# The density of states near the Fermi level, mean nearest-neighbour distance and surface energy of films with (110) faces

The table below gives the density of states near the Fermi level, mean nearest-neighbour distance and surface energy of 11 films with (110) faces. All values come from PBE calculations carried out in SIESTA 5.4.2.

| crystal | crystal structure | film | DOS within 0.2 eV of the Fermi level (states/eV per atom) | mean nearest-neighbour distance (Å) | surface energy (J/m²) |
|---|---|---|---|---|---|
| ZrHfN2(110) | P4/mmm | 9.1 Å | 0.375 | 2.225 | 1.56 |
| Ni2AuSn(110) | Heusler | 4.4 Å | 0.685 | 2.622 | 1.20 |
| VNi2(110) | Immm | 10.2 Å | 0.984 | 2.449 | 2.53 |
| Li(110) | fcc | 9.2 Å | 0.549 | 3.007 | 0.62 |
| TiNiCu(110) | I4mm | 4.4 Å | 0.855 | 2.383 | 1.92 |
| Ir(110) | fcc | 6.8 Å | 1.533 | 2.611 | 3.25 |
| IrO2(110) | rutile | 9.5 Å | 0.694 | 1.971 | 1.62 |
| Ni2SiGe(110) | Pmm2 | 4.6 Å | 0.406 | 2.359 | 0.97 |
| Ru(110) | fcc | 5.4 Å | 1.470 | 2.586 | 2.92 |
| Al(110) | fcc | 7.1 Å | 0.387 | 2.805 | 1.03 |
| AlPd(110) | CsCl type | 4.3 Å | 0.436 | 2.616 | 1.30 |

Among these crystals, Ir(110) has the highest density of states near the Fermi level, 1.533 states/eV per atom, and ZrHfN2(110) the lowest, 0.375 states/eV per atom. On the whole, the surface energy grows with the density of states near the Fermi level, although the trend admits exceptions. Compare Li(110) with ZrHfN2(110). The density of states near the Fermi level of Li(110) is higher (0.549 states/eV per atom against 0.375 states/eV per atom), while its surface energy is lower (0.62 J/m² against 1.56 J/m²).